### Crystals that contain antimony compared by bulk modulus, density and formation energy

Here we collect calculated bulk modulus, density and formation energy for 6 crystals that contain antimony. The calculations used PBEsol and were run in CP2K 2026.2.

<table>
<tr><th>crystal</th><th>structure</th><th>bulk modulus (GPa)</th><th>density (g/cm³)</th><th>formation energy (eV/atom)</th></tr>
<tr><td>Al3SbAs2</td><td>P3m1</td><td>60.81</td><td>3.81</td><td>-0.29</td></tr>
<tr><td>BaSr2CaSb2O</td><td>I4mm</td><td>36.48</td><td>4.67</td><td>-1.58</td></tr>
<tr><td>Al2SbAs</td><td>P4/mmm</td><td>71.28</td><td>4.85</td><td>-0.02</td></tr>
<tr><td>SnSbClO2</td><td>Cmcm</td><td>56.68</td><td>5.55</td><td>-1.25</td></tr>
<tr><td>VFeSb</td><td>half-Heusler</td><td>172.01</td><td>7.92</td><td>-0.13</td></tr>
<tr><td>HgPd2Sb</td><td>Heusler</td><td>130.40</td><td>12.19</td><td>-0.20</td></tr>
</table>

The formation energy and the bulk modulus tend to go together in this table: a higher formation energy usually comes with a higher bulk modulus. Compare Al2SbAs with VFeSb. Although Al2SbAs has the higher formation energy (-0.02 eV/atom versus -0.13 eV/atom), its bulk modulus of 71.28 GPa is lower than the 172.01 GPa of VFeSb. Al2SbAs has the highest formation energy in the table (-0.02 eV/atom), and BaSr2CaSb2O the lowest (-1.58 eV/atom).